VASP 6.6.1 calculations with PBE give the minimum direct gaps of the 9 crystals that contain indium listed here. Structures were relaxed beforehand with PBEsol. Mean atomic masses derive from the chemical formulas, not from the calculations.

```json
[
  {"crystal": "Sc3Al2InN6 (Cm)", "mean atomic mass (u)": 32.3, "minimum direct gap (eV)": 1.233},
  {"crystal": "AlInO3 (Cc)", "mean atomic mass (u)": 38.0, "minimum direct gap (eV)": 2.450},
  {"crystal": "ScInO3 (P6_3/mmc)", "mean atomic mass (u)": 41.6, "minimum direct gap (eV)": 2.444},
  {"crystal": "Ca2In2O5 (Pmm2)", "mean atomic mass (u)": 43.3, "minimum direct gap (eV)": 1.447},
  {"crystal": "AlInP2 (P3m1)", "mean atomic mass (u)": 50.9, "minimum direct gap (eV)": 1.655},
  {"crystal": "Lu2ScInN4 (I-4m2)", "mean atomic mass (u)": 70.7, "minimum direct gap (eV)": 0.612},
  {"crystal": "Ca3In2As4 (Pnnm)", "mean atomic mass (u)": 72.2, "minimum direct gap (eV)": 0.245},
  {"crystal": "AlInAs2 (R3m)", "mean atomic mass (u)": 72.9, "minimum direct gap (eV)": 0.598},
  {"crystal": "AlGaIn2Se6 (Cm)", "mean atomic mass (u)": 80.0, "minimum direct gap (eV)": 0.673}
]
```

Among these crystals, AlInO3 shows the largest minimum direct gap and Ca3In2As4 the smallest, with 2.450 eV and 0.245 eV. Mean atomic mass and minimum direct gap tend to move in opposite directions across the table. The trend does not hold for ScInO3 and Sc3Al2InN6: with a higher mean atomic mass (41.6 u against 32.3 u), ScInO3 has a larger minimum direct gap (2.444 eV against 1.233 eV). AlGaIn2Se6 and Ca3In2As4 also deviate, since AlGaIn2Se6 has the higher mean atomic mass (80.0 u vs. 72.2 u) but the larger minimum direct gap (0.673 eV vs. 0.245 eV). The 3 crystals that contain oxygen have a mean minimum direct gap of 2.114 eV, against 0.836 eV for the rest.